Crystals of two elements compared by shear modulus and density

Here you will find 12 crystals of two elements, each with its shear modulus and density as calculated in SevenNet at the SevenNet-l3i5 level.

```
crystal            shear modulus (GPa)  density (g/cm³)
SiO2 (P3_121)                       41            2.479
Si3Ge7 (R3m)                        34            4.351
ZrSi (rock salt)                    40            4.981
Ge3N4 (I-43d)                       99            5.604
InP (rock salt)                     26            5.693
CuO (P4_2/mmc)                      22            5.933
ZrN (rock salt)                    121            7.113
Th5Sn3 (P6_3/mcm)                   18           10.122
CoRu (Pm)                           77           10.734
Hf3As2 (C2/m)                       49           11.636
Ta2Br (C2/m)                        20           12.481
NbW (CsCl type)                     55           13.457
```

No clear link between the shear modulus and the density shows up in these results. The shear modulus ranges from 18 GPa for Th5Sn3 up to 121 GPa for ZrN.